# Computed effective hole mass, minimum direct gap and effective electron mass for a set of crystals of four elements

This table gathers calculated values of the effective hole mass, minimum direct gap and effective electron mass for 18 crystals of four elements. All of them come from LDA calculations run in SIESTA.

\begin{tabular}{lrrrr}
\hline
crystal & structure & hole mass (mₑ) & minimum direct gap (eV) & electron mass (mₑ) \\
\hline
Zn5Te2SeS2 & R3m & 0.23 & 0.347 & 0.10 \\
ZnCdHgTe3 & P3m1 & 0.08 & 0.373 & 0.03 \\
BeCd2HgSe4 & Pmm2 & 0.16 & 0.461 & 0.07 \\
Ga3In3Se4S2 & Cm & 0.17 & 0.511 & 0.09 \\
Mg3Zn2Hg3Se8 & Cmm2 & 0.22 & 0.681 & 0.07 \\
Cs2Zn3TeN2 & P6/mmm & 0.66 & 0.802 & 0.22 \\
SrCdSbF & P4/nmm & 0.29 & 0.832 & 0.19 \\
Mg2Cd4SeS5 & P3m1 & 0.38 & 1.051 & 0.15 \\
ZnGa2SiO6 & I4/m & 2.29 & 1.136 & 0.31 \\
Mg5TeSe2S2 & R3m & 0.47 & 1.280 & 0.20 \\
Mg2In2Te2S3 & P-3m1 & 0.24 & 1.374 & 0.27 \\
CdPbSeS & P3m1 & 0.63 & 1.575 & 0.36 \\
SiGe2SnO8 & Cmmm & 1.40 & 1.668 & 0.26 \\
MgZn2CdS4 & P3m1 & 0.60 & 1.795 & 0.18 \\
AlSiPS & P3m1 & 0.44 & 1.825 & 0.45 \\
MgAlInO4 & R3m & 2.53 & 2.919 & 0.32 \\
NaLiTa2O6 & R3 & 2.32 & 3.322 & 2.35 \\
Ba3SrTa2O9 & P-3m1 & 1.48 & 3.429 & 0.67 \\
\hline
\end{tabular}

As a broad tendency, the crystals with a larger effective electron mass are also the ones with a larger minimum direct gap, though not in every case. Not every pair fits the tendency. The effective electron mass of ZnGa2SiO6 (0.31 mₑ) is larger than that of MgZn2CdS4 (0.18 mₑ), but the minimum direct gap of ZnGa2SiO6, 1.136 eV, is smaller than the 1.795 eV found for MgZn2CdS4. The largest minimum direct gap in this set belongs to Ba3SrTa2O9 (3.429 eV), and the smallest minimum direct gap belongs to Zn5Te2SeS2 (0.347 eV). For the 5 entries that contain oxygen, the minimum direct gap averages 2.495 eV, compared with 0.993 eV for all other entries.